The following table covers 8 crystals that contain tin. The mean nearest-neighbour distance, density and density of states near the Fermi level given there were calculated in the unnamed plane-wave code with HISS. Unlike the other columns, the mean atomic mass is taken from the formula rather than from the calculations.

```
crystal     structure  mean atomic mass (u)  mean nearest-neighbour distance (Å)  density (g/cm³)  DOS within 0.2 eV of the Fermi level (states/eV per atom)
NiAuPd4Sn2       Pmmm                 114.8                                 2.77           12.163                                                        0.3
NiAgPd4Sn2       Pmmm                 103.7                                 2.77           10.949                                                        0.3
Ag3Sn            Pmmn                 110.6                                 2.95            9.680                                                        0.2
NiSn        CsCl type                  88.7                                 2.72            9.532                                                        0.4
AuPdSn4        P4/mmm                 129.7                                 2.83            9.102                                                        0.3
NiCuAg2Sn4       C2/m                 101.6                                 2.61            8.323                                                        0.3
In2Cu2SnSb      P-4m2                  99.5                                 2.77            7.562                                                        0.3
SiSnP2          I-42d                  52.2                                 2.39            4.060                                                        0.0
```

- The mean nearest-neighbour distance ranges from 2.39 Å for SiSnP2 to 2.95 Å for Ag3Sn.
- The mean atomic mass and the mean nearest-neighbour distance tend to rise together: crystals with a higher mean atomic mass mostly show a larger mean nearest-neighbour distance.
- For NiAuPd4Sn2 and Ag3Sn the tendency is reversed. The mean atomic mass is 114.8 u for NiAuPd4Sn2 and 110.6 u for Ag3Sn, while the mean nearest-neighbour distance is 2.77 Å and 2.95 Å, so that the mean nearest-neighbour distance of NiAuPd4Sn2 is smaller despite its higher mean atomic mass.